A survey of maximum shift of a host atom, outward shift of the neighbours and defect formation energy in point defects in crystals that contain tin

Below, 10 point defects in crystals that contain tin are compared by their maximum shift of a host atom, outward shift of the neighbours and defect formation energy, each calculated with PET-OMat-S as implemented in UPET.

| crystal | crystal structure | defect | max. shift of a host atom (Å) | mean outward shift of neighbours (Å) | defect formation energy (eV) |
|---|---|---|---|---|---|
| Si6GeSn | P-42m | Si-on-Ge antisite, cell of 32 atoms | 0.045 | −0.045 | −0.028 |
| HfSn2Se2S4 | – | Se-on-S antisite (site 3 of 4), sheet, cell of 27 atoms | 0.101 | 0.013 | 0.153 |
| Ge11Sn5 | Pmm2 | Ge vacancy (site 4 of 7), cell of 31 atoms | 0.839 | −0.467 | 1.511 |
| SiSn | Cm | Sn vacancy (site 1 of 6), cell of 23 atoms | 2.403 | −0.670 | 1.614 |
| Ge4SnTe4S | Cm | Te vacancy (site 1 of 4), cell of 29 atoms | 1.010 | −0.133 | 1.930 |
| SnPb3S4 | Cmmm | S vacancy (next to 5 Pb and 1 Sn), cell of 31 atoms | 0.287 | −0.097 | 2.072 |
| TiNiSn | half-Heusler | Ti vacancy, cell of 23 atoms | 0.068 | 0.068 | 3.300 |
| Li2SnN2 | P-3m1 | Sn vacancy, cell of 29 atoms | 0.335 | 0.224 | 5.501 |
| SiSnC2 | P3m1 | Si vacancy (site 1 of 2), cell of 31 atoms | 0.369 | 0.241 | 6.451 |
| HfSnO4 | Cmmm | Sn vacancy, cell of 23 atoms | 0.513 | 0.206 | 11.447 |

Among these crystals, the Sn vacancy in HfSnO4 has the highest defect formation energy at 11.447 eV, while the Si-on-Ge antisite in Si6GeSn has the lowest at −0.028 eV. The defect formation energy and the outward shift of the neighbours tend to rise together, with a higher defect formation energy generally accompanied by a larger outward shift of the neighbours. The Sn vacancy in SiSn does not fit this tendency: its defect formation energy is higher than that of the Si-on-Ge antisite in Si6GeSn (1.614 eV against −0.028 eV), yet its outward shift of the neighbours is smaller (−0.670 Å against −0.045 Å). Splitting the table helps here: the 3 crystals that contain germanium average 1.138 eV in defect formation energy, the remaining ones 4.363 eV. Each defect is treated as neutral, and its energy is for atoms exchanged with the pure elements.